**Crystals that contain carbon, with density of states near the Fermi level, mean nearest-neighbour distance and density**

The table lists density of states near the Fermi level, mean nearest-neighbour distance and density for 14 crystals that contain carbon. All values were calculated with optB86b-vdW in VASP.

| crystal | structure | DOS within 0.2 eV of the Fermi level (states/eV per atom) | mean nearest-neighbour distance (Å) | density (g/cm³) |
|---|---|---|---|---|
| SiC | NiAs type | 0.1 | 2.038 | 3.9 |
| W2C | P-31m | 0.6 | 2.104 | 16.8 |
| SiGe2C | P-4m2 | 0.1 | 2.156 | 4.6 |
| HfTi2MoC4 | P2/m | 0.4 | 2.177 | 8.1 |
| MoC | rock salt | 0.6 | 2.179 | 8.7 |
| Ta5NbC3 | P31m | 0.3 | 2.188 | 13.8 |
| ZrRu3C | Pm-3m | 0.3 | 2.206 | 10.0 |
| TaMoC2 | P4/mmm | 0.5 | 2.206 | 11.6 |
| Ta2NbCN2 | P3m1 | 0.4 | 2.223 | 12.4 |
| InC | P6_3/mmc | 0.5 | 2.229 | 6.4 |
| Ti2GaC | R-3m | 0.4 | 2.283 | 5.4 |
| Hf3C2N | I4/mmm | 0.2 | 2.287 | 13.1 |
| Zr3C2N | P-3m1 | 0.2 | 2.312 | 6.8 |
| ZrC | rock salt | 0.2 | 2.348 | 6.6 |

Of all entries, ZrC has the largest mean nearest-neighbour distance (2.348 Å) and SiC the smallest (2.038 Å). Knowing the density of states near the Fermi level of a crystal here says little about its mean nearest-neighbour distance.